Calculated formation energy, volume per atom and density of crystals that contain palladium

For 7 crystals that contain palladium, I calculated the formation energy, volume per atom and density with PBEsol as implemented in VASP 6.6.1. The results are collected in the following table. The mean atomic mass in the table is not a result of the calculations but follows directly from the chemical formula. Calculations of this kind cannot tell whether every crystal listed here can be synthesised, and some are known only as computed structures.

| crystal | structure | formation energy (eV/atom) | volume per atom (Å³) | mean atomic mass (u) | density (g/cm³) |
|---|---|---|---|---|---|
| CaZrPd4Bi2 | R-3m | −0.6048 | 19.7 | 121.9 | 10.28 |
| Al2Pd9Ge | P-3m1 | −0.5536 | 14.3 | 90.4 | 10.47 |
| YbPd2Pb2 | I4/mmm | −0.3766 | 24.2 | 160.1 | 10.97 |
| HfZnCdPd | Pmmm | −0.2660 | 17.2 | 115.7 | 11.15 |
| PdPt7Si7Ge | Pm | −0.7035 | 15.0 | 108.8 | 12.04 |
| PdRh3 | Imm2 | 0.1108 | 13.8 | 103.8 | 12.48 |
| Au3Pd2 | C2/m | −0.0798 | 16.0 | 160.8 | 16.73 |

Of the crystals in the table, YbPd2Pb2 has the largest volume per atom (24.2 Å³) and PdRh3 the smallest (13.8 Å³). As a rule, though with some exceptions, I find a higher mean atomic mass for crystals whose volume per atom is larger. For CaZrPd4Bi2 and Au3Pd2, the trend is reversed: CaZrPd4Bi2 has the larger volume per atom of the two (19.7 Å³ and 16.0 Å³), but the mean atomic mass of CaZrPd4Bi2 (121.9 u) is lower than that of Au3Pd2 (160.8 u).